Comparing crystals that contain lead by transverse speed of sound, elastic constant C44 and shear modulus

None of the numbers below were measured. The transverse speed of sound, elastic constant C44 and shear modulus of these 13 crystals that contain lead were calculated with SevenNet-l3i5 in SevenNet.

```
crystal,structure,transverse speed of sound (km/s),C44 (GPa),shear modulus (GPa)
ZrTiPb2O6,P4/mmm,3.151,69.07,78.17
Sc2SnPbO6,R-3,3.046,46.30,54.11
CaNb2PbO6,P4/mmm,3.034,32.41,59.75
HfPbO3,cubic perovskite,2.862,66.91,82.20
Ca3PbO,Pm-3m,2.602,35.90,33.21
NaYPb2O6,P4/mmm,2.506,29.96,43.30
La2ZrPbO6,R-3,2.402,34.22,37.96
BaPbF4,R-3m,1.987,25.81,23.85
SiGePb2O8,I-4,1.859,17.23,26.58
TiPbTeO2,P4mm,1.772,11.79,21.54
PbTe,rock salt,1.651,12.30,21.39
GdAgPb,P6_3/mmc,1.485,23.26,22.47
MgCdPb2Sb4,I-4,1.094,9.61,6.69
```

Crystals with a higher transverse speed of sound tend to have a higher shear modulus as well, though not in every case. Compare Sc2SnPbO6 with HfPbO3. Sc2SnPbO6 has a higher transverse speed of sound, 3.046 km/s against 2.862 km/s, and still its shear modulus, at 54.11 GPa, is lower than that of HfPbO3, at 82.20 GPa. ZrTiPb2O6 has the highest transverse speed of sound in the table, at 3.151 km/s, and MgCdPb2Sb4 the lowest, at 1.094 km/s. The 9 crystals that contain oxygen have a mean transverse speed of sound of 2.582 km/s, compared with 1.554 km/s for the rest. These calculations say nothing about whether each crystal can be made in practice. Some of them exist only on paper.